Computed values of band gaps for crystals that contain oxygen

The table below lists the band gaps of 10 crystals that contain oxygen, as calculated with PBE+U in VASP 6.6.1. The underlying structures are those obtained from an earlier relaxation with r2SCAN. Mean atomic masses are fixed by the chemical formula and therefore require no calculation.

```
crystal             mean atomic mass (u)  band gap (eV)
SrNbAl2O6 (I-42m)                  33.05          0.000
W3MoO12 (Amm2)                     52.47          0.494
SrAl2SnO6 (I-42m)                  35.63          1.010
SrCaSn2O6 (P4/mmm)                 46.11          1.649
BaSrMn2O6 (P-6m2)                  43.08          1.773
BaSrMn2O6 (P-3m1)                  43.08          1.773
CdCo2O4 (Pmmn)                     42.04          1.888
SrTiAl2O6 (I-42m)                  28.54          1.919
CaCo2O4 (Pmmn)                     31.71          2.446
BaSrZrTiO6 (Pmm2)                  46.00          2.839
```

Among the crystals in the table, BaSrZrTiO6 has the largest band gap, at 2.839 eV, while SrNbAl2O6 has the smallest, at 0.000 eV. No clear relation between the mean atomic mass and the band gap appears in this table.